The table below lists the ionisation energy, band gap and electron affinity of 6 films with (001) faces, as calculated with PBE in SIESTA. Prior to these calculations, the structures had been relaxed using LDA.

```
crystal       crystal structure                   film  ionisation energy (eV)  band gap (eV)  electron affinity (eV)
Ti3S2O4(001)                  –  9 Å, S at the surface                     6.0            0.5                   5.440
SiO2(001)              P4_12_12                 10.3 Å                     7.9            4.0                   3.946
CaMoO4(001)              I4_1/a                 11.1 Å                     7.1            3.2                   3.861
Ti3O5(001)                 Cmcm                  4.9 Å                     4.5            0.8                   3.689
HfWO4(001)               P2_1/c                  7.7 Å                     3.9            0.2                   3.637
TiO2(001)                     –  9 Å, O at the surface                     6.1            2.5                   3.623
```

A broad positive relation between ionisation energy and band gap is observed: a higher ionisation energy mostly goes with a larger band gap. A counterexample is Ti3S2O4(001), whose ionisation energy (6.0 eV) is higher than that of Ti3O5(001) (4.5 eV) but whose band gap (0.5 eV) is smaller than the value for Ti3O5(001) (0.8 eV). The band gaps range from 0.2 eV for HfWO4(001) to 4.0 eV for SiO2(001).